Table of shear modulus, Poisson's ratio and volume per atom for crystals of space group Cm that contain oxygen

We computed the shear modulus, Poisson's ratio and volume per atom of 12 crystals of space group Cm that contain oxygen at the MACE-MPA-0 level in MACE, and the table gathers the values. We include the mean atomic mass for reference. It is obtained from the formula, not computed.

```
crystal	shear modulus (GPa)	Poisson's ratio	volume per atom (Å³)	mean atomic mass (u)
Mg2CdCu3O6	23.41	0.40	12.65	37.3
Mg2ZnCdCu2O6	26.15	0.39	12.83	37.5
MgCdO2	28.48	0.36	14.43	42.2
Ta2Nb4O15	30.84	0.36	13.41	46.4
Mg3ZnCd2O6	31.31	0.36	13.65	38.3
Cd4B3SbO10	31.33	0.32	12.80	42.4
Zn5FeO6	33.29	0.38	12.56	39.9
Mg6Al3GaO12	44.25	0.37	11.10	22.2
Lu3AlO6	48.85	0.23	13.53	64.8
Mg2ZrHf2TiO10	60.11	0.30	13.22	44.0
Zr3Hf4TiO4	67.20	0.33	15.37	91.6
ZrHfN2O	77.74	0.33	12.27	62.7
```

At the top end of the Poisson's ratio values sits Mg2CdCu3O6 with 0.40. At the bottom end is Lu3AlO6 with 0.23. On the whole, the Poisson's ratio falls as the mean atomic mass rises. One exception is given by Zr3Hf4TiO4 and Mg2ZrHf2TiO10: the mean atomic mass is higher for Zr3Hf4TiO4 (91.6 u) than for Mg2ZrHf2TiO10 (44.0 u), while the Poisson's ratio is higher for Zr3Hf4TiO4 (0.33) than for Mg2ZrHf2TiO10 (0.30). A second exception is Mg2ZnCdCu2O6, which has a higher mean atomic mass than Mg6Al3GaO12 (37.5 u against 22.2 u), yet its Poisson's ratio is higher than that of Mg6Al3GaO12 (0.39 against 0.37). The mean Poisson's ratio is 0.38 among the 3 entries that contain zinc and 0.33 among those that do not. Not all of these crystals are necessarily accessible in practice, since calculations of this kind cannot show whether they can be made, and some exist only on paper.